# Density, bulk modulus and Young's modulus of crystals of space group R32

Using MACE at the MACE-MPA-0 level, we calculated the density, bulk modulus and Young's modulus of 20 crystals of space group R32. The values are listed below.

```
crystal    density (g/cm³)  bulk modulus (GPa)  Young's modulus (GPa)
Ta2WN3               15.50                 372                  350.2
PtRh5B6              10.39                 285                  259.6
ScAl2InO6             4.86                 190                  237.1
PtMo2                14.04                 251                  229.5
PtRh2                15.16                 232                  224.0
AlFeO3                4.48                 156                  219.0
InFeO3                6.08                 168                  176.2
GaFeO3                5.58                 138                  171.2
Ta3Nb3Pb2            13.46                 154                  152.8
Ta2InCuO6             8.36                 112                  121.8
CrBiO3                7.64                 145                  111.0
PbGeO3                8.17                 126                   99.7
LiAgBi2O6             7.68                  93                   89.1
TiFeO3                4.57                 165                   82.2
Ca2SiCO6              2.65                  65                   73.0
LuYS3                 4.85                  69                   71.8
Mn6TeSe5              5.70                  52                   64.3
Ag5Sn                 9.61                  64                   51.9
Sc2PbB2O7             3.47                  71                   47.2
GaInSe3               5.76                  59                   19.2
```

There is a general tendency for the bulk modulus to rise with the Young's modulus: a higher Young's modulus mostly goes with a higher bulk modulus. The trend does not hold everywhere. Compare GaFeO3 and TiFeO3, with a Young's modulus of 171.2 GPa and 82.2 GPa respectively. Although GaFeO3 has the higher Young's modulus, its bulk modulus of 138 GPa is lower than the 165 GPa found for TiFeO3.